## Electron affinity, band gap and ionisation energy in a set of films that contain oxygen

What follows is a table of electron affinity, band gap and ionisation energy for 8 films that contain oxygen, computed with HSE06 in VASP. The crystal structures had been relaxed with r2SCAN before these calculations.

| crystal | crystal structure | film | electron affinity (eV) | band gap (eV) | ionisation energy (eV) |
|---|---|---|---|---|---|
| Ag2PdO2(010) | Immm | 4.5 Å | 5.1 | 0.4 | 5.6 |
| PbO2(010) | Pbcn | 8.9 Å | 7.1 | 1.4 | 8.5 |
| K2O(110) | antifluorite | 11.2 Å | 1.3 | 2.0 | 3.2 |
| LaCuO2(11-20) | R-3m | 5.7 Å | 1.3 | 3.0 | 4.3 |
| TiGeO4(010) | Cmmm | 6.4 Å | 5.6 | 3.4 | 9.0 |
| MgZnO2(11-20) | P3m1 | 4.9 Å | 2.9 | 3.8 | 6.7 |
| TiO2(10-11) | P3_121 | 3.9 Å | 4.2 | 4.3 | 8.5 |
| RbSrCO3F(11-20) | P-6m2 | 5.3 Å | 1.4 | 5.0 | 6.4 |

Crystals with a larger electron affinity mostly have a higher ionisation energy as well, though not in every case. An exception shows up with Ag2PdO2(010), whose electron affinity of 5.1 eV is larger than that of MgZnO2(11-20) (2.9 eV). Its ionisation energy, 5.6 eV, is nonetheless lower than the 6.7 eV of MgZnO2(11-20). Of all entries, TiGeO4(010) shows the highest ionisation energy, 9.0 eV, and K2O(110) the lowest, 3.2 eV.